**Single layers: mean nearest-neighbour distance and effective electron mass**

This table holds calculated mean nearest-neighbour distance and effective electron mass for 8 single layers. The method was PBE, and the program was GPAW 26.7.0.

```
crystal,mean nearest-neighbour distance (Å),electron mass (mₑ)
BiSb3Te4Se2,3.00,0.10
Ga2BiSbTe6,2.79,0.20
In4Se3S,2.63,0.20
ZrSn2Se3S3,2.60,0.40
GaCuBr4,2.58,1.11
GeSn2Se3S3,2.54,0.33
MgSnS2,2.50,0.29
PtO2,2.05,1.56
```

Crystals with a larger effective electron mass mostly have a smaller mean nearest-neighbour distance. An exception is ZrSn2Se3S3. Its effective electron mass, 0.40 mₑ, is larger than that of MgSnS2, 0.29 mₑ, but its mean nearest-neighbour distance, 2.60 Å, is larger than the 2.50 Å of MgSnS2. Of all entries, BiSb3Te4Se2 has the largest mean nearest-neighbour distance (3.00 Å) and PtO2 the smallest (2.05 Å).